The table below lists the Poisson's ratio and lattice parameter b of 9 crystals of space group P2/m that contain sulfur, calculated with MACE-MPA-0+D3(BJ) in MACE.

```
crystal    Poisson's ratio  b (Å)
ZrPtS4              0.3144   3.63
HfPtS4              0.2989   3.59
TiPtS4              0.2755   3.48
ZrHf2SnS8           0.2683   3.63
PtSnS4              0.2661   3.62
Sb4Te4SeS           0.2635   4.17
ZrHf2TiS8           0.2564   3.56
TiPtSe2S2           0.2558   3.52
HfSnSe2S2           0.2469   3.72
```

Across the table, the Poisson's ratio gave no clear indication of the lattice parameter b. The Poisson's ratio ranged from 0.2469 for HfSnSe2S2 to 0.3144 for ZrPtS4. We split the table into the 3 crystals that contain selenium and the rest. Their mean Poisson's ratios were 0.2554 and 0.2799. Replacing one element by heavier members of its group gave the series TiPtS4 0.2755, ZrPtS4 0.3144, HfPtS4 0.2989. The Poisson's ratio did not move consistently in either direction.